The table lists the mean nearest-neighbour distance and lattice parameter c of 7 crystals of space group P-42_1m that contain tellurium. All values were calculated with PBEsol in GPAW.

\begin{tabular}{lrr}
\hline
crystal & mean nearest-neighbour distance (Å) & c (Å) \\
\hline
BeTe3 & 2.6583 & 4.502 \\
BaTeS2 & 2.6726 & 3.934 \\
BaTe2S & 2.7253 & 4.512 \\
MgTe3 & 2.8506 & 4.323 \\
LiSbTe2 & 2.8660 & 4.275 \\
YAgTe2 & 2.8822 & 4.702 \\
BaTe3 & 3.1119 & 4.240 \\
\hline
\end{tabular}

No clear relation between the lattice parameter c and the mean nearest-neighbour distance is apparent in these data. Averaged over the 3 crystals that contain barium, the lattice parameter c is 4.229 Å. The other crystals average 4.450 Å. The lattice parameter c ranges from 3.934 Å for BaTeS2 to 4.702 Å for YAgTe2.